This section reports the maximum shift of a host atom and outward shift of the neighbours of 7 zinc vacancies. The values were computed at the Stillinger-Weber level using LAMMPS 22 Jul 2025.

| crystal | crystal structure | defect | max. shift of a host atom (Å) | mean outward shift of neighbours (Å) |
|---|---|---|---|---|
| Zn2TeS | R3m | Zn vacancy (next to 3 S and 1 Te), cell of 27 atoms | 0.2 | 0.16 |
| Zn4TeSe3 | R3m | Zn vacancy (site 4 of 4), cell of 31 atoms | 0.1 | 0.03 |
| Zn4SeS3 | Amm2 | Zn vacancy (next to 2 S and 2 Se), cell of 47 atoms | 0.3 | -0.13 |
| ZnCd2S3 | Imm2 | Zn vacancy, cell of 29 atoms | 0.3 | -0.33 |
| Zn2HgS3 | P6_3mc | Zn vacancy (site 1 of 2), cell of 35 atoms | 0.3 | -0.33 |
| ZnTe | Imm2 | Zn vacancy, −3% biaxial strain in the (110) plane, cell of 31 atoms | 0.4 | -0.39 |
| ZnCdHgSe3 | Imm2 | Zn vacancy, cell of 29 atoms | 0.5 | -0.39 |

- In general, the maximum shift of a host atom falls as the outward shift of the neighbours rises, though not in every case.
- The tendency does not hold for the Zn vacancy in Zn2TeS and the Zn vacancy in Zn4TeSe3: the Zn vacancy in Zn2TeS has the larger outward shift of the neighbours, 0.16 Å against 0.03 Å, but a larger maximum shift of a host atom, 0.2 Å against 0.1 Å.
- Among the 3 entries that contain tellurium, the mean outward shift of the neighbours is -0.07 Å. Among the other entries, it is -0.30 Å.